### Calculated volume per atom and density for crystals of space group P3m1 that contain phosphorus

Using VASP with PBE, we computed the volume per atom and density of 16 crystals of space group P3m1 that contain phosphorus. The table summarizes the results. The mean atomic mass is not a calculated result but follows from the formula.

| crystal | volume per atom (Å³) | mean atomic mass (u) | density (g/cm³) |
|---|---|---|---|
| Al4B3P | 12.1 | 21.42 | 2.932 |
| AlB3P4 | 13.7 | 22.91 | 2.769 |
| BP2 | 13.7 | 24.25 | 2.946 |
| Al2BP3 | 17.8 | 26.28 | 2.449 |
| P | 17.1 | 30.97 | 3.008 |
| Al4BSbP2 | 21.4 | 37.81 | 2.928 |
| LiYP | 27.6 | 42.27 | 2.543 |
| AlGa2P3 | 20.9 | 43.23 | 3.438 |
| MoSiP3 | 19.2 | 43.39 | 3.759 |
| GaP2 | 21.9 | 43.89 | 3.320 |
| Ga3PN2 | 14.6 | 44.69 | 5.097 |
| Ga2InP3 | 22.7 | 57.86 | 4.235 |
| Ga3P | 20.8 | 60.04 | 4.795 |
| Ga3SbP2 | 23.8 | 65.48 | 4.576 |
| Ga3Sb2P | 26.9 | 80.61 | 4.974 |
| In3BiP2 | 30.6 | 102.56 | 5.569 |

Of all entries, In3BiP2 has the largest volume per atom, at 30.6 Å³, and Al4B3P the smallest, at 12.1 Å³. Broadly, a higher mean atomic mass goes with a larger volume per atom in this set.

Despite a mean atomic mass of 60.04 u, higher than the 42.27 u of LiYP, Ga3P has a volume per atom of 20.8 Å³, which is smaller than the 27.6 Å³ of LiYP. For the 5 crystals that contain boron, the mean volume per atom is 15.7 Å³, compared with 22.4 Å³ for all other entries.